# Results for crystals that contain phosphorus: density and volume per atom

The following 9 crystals that contain phosphorus were calculated with PBE in VASP, and the table gives their density and volume per atom. Mean atomic masses in the table are derived from the formulae, not from the calculations.

```
crystal      structure  density (g/cm³)  mean atomic mass (u)  volume per atom (Å³)
AlB2P3            R-3m              2.7                 23.59                 14.58
BP2             P4_222              2.8                 24.25                 14.55
Al3BP2           P-6m2              1.7                 25.62                 24.94
MoB3P4           P-43m              3.7                 31.53                 14.07
AlGa2InB4P8         P1              3.5                 35.77                 16.73
GeSnP6           Pm-3m              4.4                 47.15                 17.80
Ga3InP4          I-42m              4.2                 55.99                 22.15
SbP           wurtzite              4.4                 76.37                 28.99
LuGaP2          P4/mmm              6.4                 76.66                 20.02
```

In general, the mean atomic mass is higher where the density is higher. The relation is a tendency, not a rule. A counterexample is AlB2P3 against Al3BP2: its density is higher (2.7 g/cm³ against 1.7 g/cm³), but its mean atomic mass of 23.59 u is lower than the 25.62 u of Al3BP2. The volume per atom of Al3BP2 is 24.94 Å³, against 14.58 Å³ for AlB2P3. This outweighs the heavier atoms of Al3BP2, so Al3BP2 is the less dense of the two, density being mean atomic mass over volume per atom. LuGaP2 has the highest density in this set (6.4 g/cm³). The lowest value is that of Al3BP2 (1.7 g/cm³). For the 5 crystals in the table that contain boron, the density averages 2.9 g/cm³. The remaining crystals average 4.9 g/cm³.